Calculated mean nearest-neighbour distance, density and band gap of crystals of space group Cmmm that contain iodine

The table below lists the mean nearest-neighbour distance, density and band gap of 12 crystals of space group Cmmm that contain iodine. All values were calculated with PBEsol in VASP 6.6.1.

```
crystal      mean nearest-neighbour distance (Å)  density (g/cm³)  band gap (eV)
Li6ICl5                                     2.51            2.645          5.409
CsScI4                                      2.98            3.907          1.592
Mg2AlTlI8                                   2.86            4.888          0.388
K2PtI2Br2                                   2.75            4.514          1.028
Cu6ICl5                                     2.43            5.586          0.000
TlBiI4                                      3.11            5.537          0.767
CsInI4                                      3.02            4.195          1.072
Ag6ICl5                                     2.68            6.151          0.511
InTl2I3                                     3.57            7.131          0.850
Cs2Pb2I3Br3                                 3.16            4.814          1.297
Sr2I2O                                      2.87            4.957          2.288
Mg2GaTlI8                                   2.90            5.049          0.000
```

- Looking at the density column, the largest value is 7.131 g/cm³ for InTl2I3 and the smallest is 2.645 g/cm³ for Li6ICl5.
- Crystals with a higher density mostly have a smaller band gap, though this is a tendency and not a strict rule.
- The trend does not hold for InTl2I3 and Mg2GaTlI8. The density is 7.131 g/cm³ for InTl2I3 and 5.049 g/cm³ for Mg2GaTlI8, while the band gap is 0.850 eV and 0.000 eV respectively, so the band gap of InTl2I3 is larger.
- Of the crystals in the table, 4 contain thallium. Their mean density is 5.651 g/cm³, while the others average 4.596 g/cm³.